# Maximum zone-centre phonon frequency without LO shift and bulk modulus of crystals of three elements

For 9 crystals of three elements, the maximum zone-centre phonon frequency without LO shift and bulk modulus given below were obtained from PBEsol calculations performed in the unnamed code.

| crystal | structure | max. phonon at Γ, no LO shift (cm⁻¹) | bulk modulus (GPa) |
|---|---|---|---|
| TiAl4Mo | C2/m | 429 | 132.8 |
| TaAlPt2 | P4/mmm | 311 | 233.2 |
| LuSc4N5 | I4/m | 566 | 206.0 |
| HfMo2N3 | C2/m | 605 | 330.8 |
| Ni3SeO6 | R3 | 552 | 194.3 |
| PtSnTe4 | Imma | 177 | 24.3 |
| W3MoSi8 | P2/m | 446 | 229.5 |
| MgCdTe2 | I-42d | 255 | 38.5 |
| Ga3InSb4 | P3m1 | 210 | 47.9 |

Crystals with a higher maximum zone-centre phonon frequency without LO shift tend to have a higher bulk modulus. Ni3SeO6 and TaAlPt2 run counter to this trend. The maximum zone-centre phonon frequency without LO shift is 552 cm⁻¹ for Ni3SeO6 and 311 cm⁻¹ for TaAlPt2, whereas the bulk modulus is 194.3 GPa and 233.2 GPa, so that the bulk modulus of Ni3SeO6 is lower despite its higher maximum zone-centre phonon frequency without LO shift. HfMo2N3 has the highest bulk modulus in the table (330.8 GPa), and PtSnTe4 the lowest bulk modulus (24.3 GPa).